Below are 17 point defects in crystals that contain oxygen. For each, the distance to the site's neighbours and change in volume per atom are given. The values come from PET-OMat-S calculations in UPET 0.3.1.

| crystal | crystal structure | defect | mean distance to neighbours (Å) | change in volume (%) |
|---|---|---|---|---|
| Ba2HfTiO6 | Fm-3m | 25% K | 2.921 | -0.69 |
| CsRbSb2O6 | Fm-3m | Tl-doped, cell of 40 atoms | 2.838 | 0.33 |
| SrO | rock salt | K-doped, cell of 32 atoms | 2.725 | 1.23 |
| Al2CuS2O2 | Imma | As-doped, cell of 28 atoms | 2.478 | 1.63 |
| Na2TaNbO6 | R3 | Cd-doped, cell of 30 atoms | 2.451 | 0.07 |
| Ba2SiO4 | Pnma | Pb-doped, cell of 28 atoms | 2.386 | 0.61 |
| Zr3SiO8 | Cmmm | Bi-doped, cell of 24 atoms | 2.258 | 2.58 |
| Ga2O3 | R-3c | 12.5% Cd | 2.257 | 4.78 |
| Ta2O5 | C2/c | Cd-doped, cell of 28 atoms | 2.227 | 3.68 |
| HfTi2GeO8 | P2/m | F-doped, cell of 24 atoms | 2.132 | 1.50 |
| Mn3O4 | I4_1/amd | 16.7% Zn | 2.023 | -2.45 |
| Hf2SiSnO8 | Pmmm | Al-doped, cell of 36 atoms | 2.018 | -2.13 |
| Al2NiO4 | spinel | Ti-doped, cell of 28 atoms | 2.015 | 2.00 |
| KNaTaNbO6 | F-43m | W-doped, cell of 40 atoms | 1.971 | -0.53 |
| VO2 | P4_2/mnm | Ti-doped, cell of 24 atoms | 1.970 | 0.45 |
| CsLiMoO4 | F-43m | Co-doped, cell of 28 atoms | 1.934 | 1.51 |
| NbAsO5 | P4/nmm | Mo-doped, cell of 28 atoms | 1.776 | 2.09 |

Ga2O3 with 12.5% Cd has the largest change in volume per atom in the table, 4.78 %. Mn3O4 with 16.7% Zn has the smallest change in volume per atom, -2.45 %. In this table the distance to the site's neighbours and the change in volume per atom show no clear relation. Split the table. The 3 crystals that contain hafnium average -0.44 % in change in volume per atom. The others average 1.28 %. Al-doped Hf2SiSnO8 and Ti-doped Al2NiO4 have nearly the same distance to the site's neighbours: 2.018 Å and 2.015 Å. Their change in volume per atom differs clearly: -2.13 % and 2.00 %.